### Density and bulk modulus for a set of crystals of the CsCl type

Please find below the density and bulk modulus of 9 crystals of the CsCl type, which I calculated with PBEsol in CP2K. The mean atomic mass is simply derived from the formula and is not a calculated result.

\begin{tabular}{lrrr}
\hline
crystal & density (g/cm³) & mean atomic mass (u) & bulk modulus (GPa) \\
\hline
LiSc & 2.1 & 25.95 & 37 \\
LiZn & 4.3 & 36.16 & 40 \\
MgRh & 7.0 & 63.61 & 122 \\
AlPd & 7.8 & 66.70 & 169 \\
InRh & 11.0 & 108.86 & 173 \\
TaNb & 12.9 & 136.93 & 192 \\
TiTc & 8.3 & 72.43 & 221 \\
NbMo & 9.5 & 94.43 & 234 \\
WMo & 15.0 & 139.90 & 304 \\
\hline
\end{tabular}

The bulk modulus and the density tend to rise together: crystals with a higher bulk modulus mostly show a higher density. An exception can be seen in TiTc, whose bulk modulus (221 GPa) is higher than that of InRh (173 GPa), while its density (8.3 g/cm³) is lower than that of InRh (11.0 g/cm³).

Comparing NbMo with TaNb gives a further counterexample: the bulk modulus is 234 GPa for NbMo and 192 GPa for TaNb, whereas the density is 9.5 g/cm³ for NbMo and 12.9 g/cm³ for TaNb, so the density of NbMo is lower despite its higher bulk modulus. The bulk modulus is highest for WMo and lowest for LiSc, at 304 GPa and 37 GPa.